Here are 9 crystals of space group Cmm2. For each one we give the volume per atom, net spin moment per atom and density, calculated with PBEsol in GPAW 26.7.0. One caution: whether all of these crystals can actually be made is not something these calculations show. Some exist only on paper.

| crystal | volume per atom (Å³) | net moment per atom (μB) | density (g/cm³) |
|---|---|---|---|
| Co5Ir3 | 11.89 | 0.86 | 15.2 |
| TaFeO4 | 11.18 | 0.82 | 7.4 |
| Ta2NbVO8 | 11.36 | 0.27 | 7.7 |
| TaNb2VO8 | 11.32 | 0.26 | 6.7 |
| TiNbV2O8 | 10.44 | 0.25 | 4.9 |
| Ti2VWO8 | 10.51 | 0.20 | 6.0 |
| TiNbV2Se8 | 21.15 | 0.16 | 5.7 |
| HfTi2VO8 | 10.78 | 0.08 | 5.8 |
| Ti2VWSe8 | 21.14 | 0.08 | 6.3 |

The mean net spin moment per atom is 0.15 μB for the 5 crystals that contain titanium. It is 0.55 μB for all the others. Compare the net spin moment per atom with the density. On the whole, a larger net spin moment per atom comes with a higher density. Compare TiNbV2O8 with Ti2VWSe8. The net spin moment per atom is 0.25 μB for TiNbV2O8 and 0.08 μB for Ti2VWSe8. By the tendency, you would expect the opposite of what we find: the density of TiNbV2O8 is lower, 4.9 g/cm³ against 6.3 g/cm³.